Table of density, degree of spin polarisation near the Fermi level, density of states near the Fermi level and maximum atomic spin moment for crystals of two elements

In this experiment the density, degree of spin polarisation near the Fermi level, density of states near the Fermi level and maximum atomic spin moment of 8 crystals of two elements were computed with PBE, and Quantum ESPRESSO 7.5 was used for all runs. The table collects the results.

| crystal | density (g/cm³) | degree of spin polarisation (%) | DOS within 0.2 eV of the Fermi level (states/eV per atom) | max. spin moment of an atom (μB) |
|---|---|---|---|---|
| MnNi2 (I4/mmm) | 8.1 | 13 | 1.0 | 3.3 |
| VSe (NiAs type) | 6.0 | 52 | 0.8 | 2.1 |
| Co4Pd (Cmcm) | 9.5 | 64 | 0.9 | 1.9 |
| CoCu3 (P4/mmm) | 8.8 | 64 | 0.9 | 1.6 |
| NiPd (Pmmn) | 10.3 | 81 | 1.6 | 0.9 |
| NiPt (WC type) | 15.5 | 77 | 1.8 | 0.9 |
| Ni5Pd3 (I4/mmm) | 10.0 | 81 | 1.7 | 0.9 |
| Ni2H (R-3m) | 8.3 | 57 | 1.2 | 0.2 |

The density and the density of states near the Fermi level move mostly in the same direction: a higher density usually goes with a higher density of states near the Fermi level. Compare Co4Pd with Ni2H: although Co4Pd has the higher density, 9.5 g/cm³ as opposed to 8.3 g/cm³, its density of states near the Fermi level (0.9 states/eV per atom) is lower than that of Ni2H (1.2 states/eV per atom).

The highest density of states near the Fermi level in this set belongs to NiPt (1.8 states/eV per atom) and the lowest to VSe (0.8 states/eV per atom). A mean density of states near the Fermi level of 1.5 states/eV per atom is found for the 5 crystals that contain nickel, compared with 0.9 states/eV per atom for all others.

Volumes calculated with PBE tend to be slightly larger than measured ones, which makes the densities slightly too low.